Computed minimum direct gaps in crystals of three elements

Here we consider 8 crystals of three elements and report their minimum direct gaps, which were calculated at the PBE level with Quantum ESPRESSO. Structural relaxation had been carried out beforehand with LDA, and these structures were used without change. The mean atomic mass listed in the table follows from the formula alone and was not computed.

<table>
<tr><th>crystal</th><th>mean atomic mass (u)</th><th>minimum direct gap (eV)</th></tr>
<tr><td>BPO4 (P3_121)</td><td>17.6</td><td>7.62</td></tr>
<tr><td>YAl3O6 (R3)</td><td>26.6</td><td>5.31</td></tr>
<tr><td>ScAlO3 (R-3)</td><td>24.0</td><td>4.72</td></tr>
<tr><td>YScO3 (R-3)</td><td>36.4</td><td>4.69</td></tr>
<tr><td>NaNbO3 (Pna2_1)</td><td>32.8</td><td>2.76</td></tr>
<tr><td>MgZnO2 (P-4m2)</td><td>30.4</td><td>2.15</td></tr>
<tr><td>Ge5SnN8 (R-3m)</td><td>42.4</td><td>1.58</td></tr>
<tr><td>IrSbS (Pmn2_1)</td><td>115.3</td><td>0.93</td></tr>
</table>

In terms of minimum direct gap, the table spans from IrSbS, at 0.93 eV, up to BPO4, at 7.62 eV. Crystals with a larger minimum direct gap tend to have a lower mean atomic mass. Not every pair follows this pattern. Although YScO3 has a larger minimum direct gap than MgZnO2, 4.69 eV versus 2.15 eV, its mean atomic mass of 36.4 u is higher than that of MgZnO2, which is 30.4 u.